**A table of crystals of two elements with their formation energy and density of states near the Fermi level**

The values in the table were not taken from experiment but calculated with PBEsol in GPAW: they gave the formation energy and density of states near the Fermi level of 10 crystals of two elements. The column for mean atomic mass did not come from the calculations. It was worked out from the formula.

```
crystal     structure  formation energy (eV/atom)  mean atomic mass (u)  DOS within 0.2 eV of the Fermi level (states/eV per atom)
InAg3            Cmmm                      0.0623                109.61                                                      0.271
IrSn           P6/mmm                     -0.1697                155.47                                                      0.307
InAg        CsCl type                      0.0303                111.34                                                      0.391
MgPb             Pmma                     -0.0890                115.75                                                      0.418
NiCu5           P-3m1                      0.0037                 62.74                                                      0.437
AuSn3          I4/mmm                      0.0052                138.28                                                      0.463
MoC       zinc blende                      0.4589                 53.98                                                      0.592
Hf2Co    antifluorite                     -0.0824                138.64                                                      0.849
MnFe3            Cmmm                      0.0395                 55.62                                                      1.041
Ru8W           I4/mmm                      0.0914                110.27                                                      1.103
```

As a rule, though not without exceptions, the crystals with the higher formation energy were those with the lower mean atomic mass. This did not hold for InAg and NiCu5. Although the formation energy was higher for InAg (0.0303 eV/atom) than for NiCu5 (0.0037 eV/atom), the mean atomic mass of InAg (111.34 u) was higher than that of NiCu5 (62.74 u).

The comparison of Ru8W and MnFe3 gave a further exception. For Ru8W the formation energy came out higher, at 0.0914 eV/atom against 0.0395 eV/atom, and the mean atomic mass came out higher, at 110.27 u against 55.62 u. The formation energy was highest for MoC and lowest for IrSn, with values of 0.4589 eV/atom and -0.1697 eV/atom.